For a first look at crystals of space group Pmc2_1 that contain oxygen, the table shows the band gap, volume per atom, density and formation energy of 7 of them, as calculated with PBE in GPAW.

```
crystal   band gap (eV)  volume per atom (Å³)  density (g/cm³)  formation energy (eV/atom)
ZnCuO2            0.000                 12.17              5.5                      −0.839
NbVO5             1.479                 16.07              3.3                      −2.408
TaVO5             1.497                 16.17              4.6                      −2.436
MgZnSnO4          1.784                 12.02              5.4                      −1.842
MgZnO2            2.045                 12.26              4.1                      −2.026
TaNbO5            2.745                 17.78              4.7                      −2.704
HfSiO4            4.853                 17.46              4.3                      −2.961
```

The largest volume per atom belongs to TaNbO5 (17.78 Å³), and the smallest to MgZnSnO4 (12.02 Å³). There is a tendency here: a higher formation energy usually goes along with a smaller volume per atom. Here is one case that does not fit: the formation energy is −0.839 eV/atom for ZnCuO2 and −1.842 eV/atom for MgZnSnO4, while the volume per atom is 12.17 Å³ for ZnCuO2 and 12.02 Å³ for MgZnSnO4, so ZnCuO2 has the larger volume per atom of the two. We can split the table into two groups: 3 crystals that contain zinc, with a mean volume per atom of 12.15 Å³, and the rest, with a mean of 16.87 Å³.